# Calculated change in volume per atom, distance to the site's neighbours and substitution energy of bismuth-doped crystals that contain tin

Here is what I got for 18 bismuth-doped crystals that contain tin. The table lists their change in volume per atom, distance to the site's neighbours and substitution energy, all calculated with SevenNet-l3i5 in SevenNet.

```
crystal      crystal structure                      defect  change in volume (%)  mean distance to neighbours (Å)  substitution energy (eV)
Hf3SnO8                   Immm  Bi-doped, cell of 24 atoms                 3.060                             2.24                       8.1
Si3Sn3N8                   P-6  Bi-doped, cell of 28 atoms                 5.154                             2.16                       5.3
Hf2SiSnO8                I-4m2  Bi-doped, cell of 48 atoms                 1.335                             2.09                       2.8
Ge3Sn3N8                  R-3m  Bi-doped, cell of 28 atoms                 2.100                             2.31                       2.7
Sr4SnO6                   R-3c  Bi-doped, cell of 44 atoms                 1.718                             2.26                       2.5
CdSnO3                    Pnma  Bi-doped, cell of 40 atoms                 2.086                             2.23                       2.3
Si4SnC5                   P3m1  Bi-doped, cell of 40 atoms                 1.208                             2.27                       2.0
MgZnSn2O6                   R3  Bi-doped, cell of 40 atoms                 4.086                             2.30                       2.0
SiSnC2                    P3m1  Bi-doped, cell of 36 atoms                 1.382                             2.26                       1.8
Si2Ge3Sn                  P3m1  Bi-doped, cell of 24 atoms                 3.261                             2.70                       1.1
SiGe4Sn                   P3m1  Bi-doped, cell of 24 atoms                 3.139                             2.85                       1.0
Si4GeSn3                    Cm  Bi-doped, cell of 32 atoms                 2.562                             2.77                       0.9
Nb3Sn                    Pm-3n  Bi-doped, cell of 32 atoms                 0.392                             3.02                       0.9
Si3Sn                    P-4m2  Bi-doped, cell of 32 atoms                 0.997                             2.70                       0.8
Cu2HgSnSe4               I-42m  Bi-doped, cell of 40 atoms                 0.929                             2.79                       0.5
Sn3Pb4Se5S2               Imm2  Bi-doped, cell of 28 atoms                 0.716                             3.01                       0.4
ScAuSn            half-Heusler  Bi-doped, cell of 24 atoms                 0.804                             2.88                       0.3
GeSn                      P3m1  Bi-doped, cell of 24 atoms                 2.911                             2.82                       0.3
```

The distance to the site's neighbours and the substitution energy run against each other fairly well: a larger distance to the site's neighbours mostly means a lower substitution energy, with some exceptions. It doesn't hold for every pair. For Bi-doped Nb3Sn I get a distance to the site's neighbours of 3.02 Å and a substitution energy of 0.9 eV, for Bi-doped GeSn a distance to the site's neighbours of 2.82 Å and a substitution energy of 0.3 eV, so Bi-doped Nb3Sn has the larger distance to the site's neighbours but its substitution energy is higher. I also see this with Bi-doped Ge3Sn3N8 compared to Bi-doped SiSnC2. The distance to the site's neighbours of Bi-doped Ge3Sn3N8 is larger, 2.31 Å against 2.26 Å, while its substitution energy is higher, 2.7 eV against 1.8 eV. Bi-doped Hf3SnO8 and Bi-doped Sr4SnO6 are a good example that a similar distance to the site's neighbours doesn't mean a similar substitution energy. The distance to the site's neighbours values are 2.24 Å and 2.26 Å, the substitution energy values 8.1 eV and 2.5 eV. The defects are neutral, and their energies refer to atoms exchanged with the pure elements.